## Results for crystals of space group Pmm2, Poisson's ratio, transverse speed of sound, Young's modulus and density

The table below gives the Poisson's ratio, transverse speed of sound, Young's modulus and density of 16 crystals of space group Pmm2, all calculated with PBEsol in the unnamed code.

| crystal | Poisson's ratio | transverse speed of sound (km/s) | Young's modulus (GPa) | density (g/cm³) |
|---|---|---|---|---|
| NbVCN | 0.260 | 5.0 | 451.70 | 7.163 |
| Nb3MoN4 | 0.261 | 4.8 | 500.52 | 8.698 |
| TaVN2 | 0.205 | 4.8 | 614.99 | 11.279 |
| HfTa2NbN4 | 0.229 | 4.0 | 526.78 | 13.156 |
| TaWMo2N4 | 0.272 | 4.0 | 515.66 | 12.560 |
| TaMoC2 | 0.268 | 4.0 | 471.27 | 11.654 |
| Nb5VCoRh | 0.314 | 3.2 | 239.21 | 8.966 |
| Si5Sn3 | 0.270 | 3.0 | 92.90 | 4.139 |
| TiWSiC | 0.338 | 3.0 | 202.88 | 8.680 |
| MgZn5S6 | 0.320 | 2.8 | 80.74 | 3.810 |
| Al2CuAg | 0.341 | 2.5 | 108.80 | 6.344 |
| MgZn5Se6 | 0.319 | 2.3 | 67.07 | 4.973 |
| LuZrHf2 | 0.247 | 2.2 | 138.02 | 11.309 |
| MgTi2PbO6 | 0.340 | 2.0 | 62.25 | 5.547 |
| MgZn5Te6 | 0.307 | 2.0 | 54.96 | 5.372 |
| RbCeSeO | 0.335 | 1.6 | 28.28 | 4.366 |

The Young's modulus and the Poisson's ratio mostly run opposite: where the Young's modulus is higher, the Poisson's ratio tends to be lower. TaWMo2N4 and LuZrHf2 go against this. The Young's modulus of TaWMo2N4 is higher (515.66 GPa against 138.02 GPa), but its Poisson's ratio is higher (0.272 against 0.247). Split the table by whether the crystals contain nitrogen: the 5 that do average 0.245 in Poisson's ratio, the others 0.309. The Poisson's ratio decreases step by step along MgZn5S6 0.320, MgZn5Se6 0.319, MgZn5Te6 0.307, where only one element moves down a group.